# Results for crystals of space group P-3m1: band gaps

The following table gives the band gaps for 12 crystals of space group P-3m1. The values are results of PBE calculations run in GPAW. The underlying structures are those obtained from an earlier relaxation with rev-vdW-DF2. Mean atomic masses are also listed. They follow from the formula of each crystal rather than from the calculations.

```
crystal      mean atomic mass (u)  band gap (eV)
FeCl2                        42.2           0.00
Y2Ge2O5                      44.8           0.59
Ga2Ge2S5                     49.4           0.00
WSeS                         98.3           0.83
Sc4CdTe7                     98.8           0.30
WMoSe4                       99.3           0.86
Y2Ge2Te5                    106.8           0.92
Sc2GeSb2Te7                 108.3           0.00
HfPtSe4                     114.9           0.00
HfPt2Se6                    115.8           0.00
GeBi2Sb2Te7                 135.6           0.26
GeBi4Te7                    150.1           0.39
```

Within this set, the mean atomic mass shows no evident dependence on the band gap.